### The minimum direct gap, electron affinity and ionisation energy of films with (111) faces

Listed below are 10 films with (111) faces together with their minimum direct gap, electron affinity and ionisation energy, as calculated with PBEsol using GPAW 26.7.0. Structural relaxation preceded these calculations and was performed with PBE.

| crystal | crystal structure | film | minimum direct gap (eV) | electron affinity (eV) | ionisation energy (eV) |
|---|---|---|---|---|---|
| Cs2PbCl6(111) | Fm-3m | 12.5 Å | 1.52 | 5.444 | 7.0 |
| CdF2(111) | fluorite | 19.0 Å | 3.15 | 5.440 | 8.3 |
| TeS3(111) | Im-3m | 9.6 Å | 0.35 | 5.236 | 5.4 |
| Rb2SnBr6(111) | Fm-3m | 12.7 Å | 1.44 | 4.868 | 6.3 |
| Rb2TiCl6(111) | Fm-3m | 17.7 Å | 2.20 | 4.516 | 6.7 |
| Cu2O(111) | Pn-3m | 12.4 Å | 0.43 | 4.031 | 4.5 |
| Si(111) | diamond | 12.6 Å, H-capped | 1.66 | 3.656 | 4.6 |
| Ca2BrF3(111) | – | 13 Å, Br at the surface | 4.16 | 3.367 | 7.5 |
| CaF2(111) | – | 13 Å, F at the surface | 6.86 | 1.433 | 8.1 |
| BaF2(111) | fluorite | 7.2 Å | 6.15 | 1.152 | 7.2 |

A crystal with a higher ionisation energy usually also has a larger minimum direct gap, with some exceptions. CdF2(111) and BaF2(111) run against this tendency. CdF2(111) has the higher ionisation energy of the two (8.3 eV and 7.2 eV), while its minimum direct gap is smaller (3.15 eV and 6.15 eV).